**Table of elastic constant C13, elastic constant C33 and density for crystals of space group I4/mmm that contain gold**

This page collects 6 crystals of space group I4/mmm that contain gold together with their elastic constant C13, elastic constant C33 and density, which we calculated with SevenNet-l3i5 using SevenNet. Note on the columns: the mean atomic mass follows from the formula alone and does not depend on the calculations.

| crystal | mean atomic mass (u) | C13 (GPa) | C33 (GPa) | density (g/cm³) |
|---|---|---|---|---|
| Ce2AuO4 | 77.32 | 68.01 | 173.1 | 8.7 |
| Au2BC2 | 85.75 | 29.41 | 40.6 | 10.1 |
| Au8Sn | 188.27 | 110.63 | 126.3 | 16.6 |
| Cs2AuF4 | 76.97 | 21.06 | 49.6 | 5.7 |
| Y2AuO4 | 62.68 | 43.44 | 181.5 | 7.4 |
| Au | 196.97 | 121.67 | 217.9 | 17.7 |

- There is a general tendency for the elastic constant C13 to be higher in crystals whose density is higher, with some exceptions.
- One exception to this is Au2BC2, which has a higher density than Ce2AuO4 (10.1 g/cm³ against 8.7 g/cm³), yet its elastic constant C13 of 29.41 GPa is lower than the 68.01 GPa of Ce2AuO4.
- Au shows the highest elastic constant C13 in this set, 121.67 GPa, and Cs2AuF4 the lowest, 21.06 GPa.